The table gives calculated values of the minimum direct gap, electron affinity and ionisation energy for 10 single layers. The calculations were done in GPAW with r2SCAN. For the relaxation of the crystal structures, r2SCAN+rVV10 was used, a different method from the one behind these values.

```
crystal	minimum direct gap (eV)	electron affinity (eV)	ionisation energy (eV)
CdI2	3.1	3.716	6.632
MoTe2	1.2	3.885	5.045
Ag2WSe4	1.5	3.981	5.288
SnPS3	2.2	4.045	5.944
WS2	2.0	3.970	5.936
Ge4TeSe3	1.3	3.290	4.624
SiC	3.0	2.271	5.171
PtTeSe	1.0	4.914	5.569
HfSnO3	4.3	1.890	5.830
BN	5.4	0.803	6.046
```

Of the crystals in the table, BN has the largest minimum direct gap, at 5.4 eV, and PtTeSe has the smallest minimum direct gap, at 1.0 eV. In most cases, a crystal with a larger minimum direct gap has a smaller electron affinity. SnPS3 departs from this tendency: its minimum direct gap is larger than that of MoTe2 (2.2 eV against 1.2 eV), yet its electron affinity is larger (4.045 eV against 3.885 eV). Likewise, WS2 does not follow the pattern when it is compared with Ge4TeSe3. With 2.0 eV for WS2 and 1.3 eV for Ge4TeSe3, WS2 has the larger minimum direct gap, but its electron affinity is larger (3.970 eV against 3.290 eV). The mean minimum direct gap is 1.2 eV for the 3 crystals that contain tellurium and 3.1 eV for the others.